# Results for films with (0001) faces: minimum direct gap, electron affinity and ionisation energy

Calculations with r2SCAN in the unnamed plane-wave code have given us the minimum direct gap, electron affinity and ionisation energy of 11 films with (0001) faces, which are set out in the table below.

```
crystal,crystal structure,film,minimum direct gap (eV),electron affinity (eV),ionisation energy (eV)
MgNiO3(0001),R-3,9.0 Å,1.8,6.33,8.064
SnO2(0001),P3_221,14.6 Å,2.2,5.52,7.676
Sn3N4(0001),P6_3/m,3.5 Å,1.7,4.73,6.276
GaInO3(0001),R-3,9.4 Å,2.5,3.98,6.442
InCu3O2(0001),R-3m,6.5 Å,1.0,3.76,4.805
TiZnO3(0001),R-3,4.6 Å,3.6,2.90,6.173
MgTiO3(0001),R-3,13.9 Å,4.0,1.98,6.007
Y2O3(0001),P-3m1,17.4 Å,4.9,1.73,6.569
Rb3As(0001),P6_3/mmc,5.4 Å,0.5,1.60,1.888
LaOF(0001),R-3m,20.1 Å,4.5,1.30,5.792
C(0001),P6_3/mmc,"12.5 Å, H-capped",2.8,0.43,3.181
```

Looking across the table, the electron affinity and the ionisation energy mostly move together, so that a larger electron affinity usually comes with a higher ionisation energy. Against this trend, InCu3O2(0001) combines a larger electron affinity than Y2O3(0001) (3.76 eV versus 1.73 eV) with an ionisation energy that is lower (4.805 eV versus 6.569 eV). The electron affinity ranges from 0.43 eV for C(0001) up to 6.33 eV for MgNiO3(0001).